For 12 crystals with the half-Heusler structure, the elastic constant C44, Young's modulus, volume per atom and elastic constant C11 were calculated with PBE, using SIESTA, and are collected in the table below.

```
crystal  C44 (GPa)  Young's modulus (GPa)  volume per atom (Å³)  C11 (GPa)
HfNF            59                  248.0                  11.6        478
HfPtGe          77                  156.2                  19.7        208
ZrPtGe          77                  160.0                  20.0        210
NbCoPb          46                  160.2                  18.7        266
ZrNiSn          68                  185.0                  19.4        238
NaLiSe           9                   31.8                  23.1         51
KNaO             2                   23.9                  19.0         77
MgCuSn          39                   96.1                  20.3        117
TiPtSi          93                  181.5                  17.2        231
ZnAlCo          23                   77.5                  14.8        163
VNiSi           83                  190.9                  13.7        245
LiAgSe          16                   40.0                  21.1         62
```

On the whole, the volume per atom and the elastic constant C11 move in opposite directions: where the volume per atom is larger, the elastic constant C11 is mostly lower. Compare ZrNiSn with ZnAlCo: the volume per atom is larger for ZrNiSn (19.4 Å³) than for ZnAlCo (14.8 Å³), while the elastic constant C11 of ZrNiSn (238 GPa) is higher than that of ZnAlCo (163 GPa). This is an exception to the tendency. With PBE, the calculated volumes are usually slightly too large, so the densities come out slightly too low.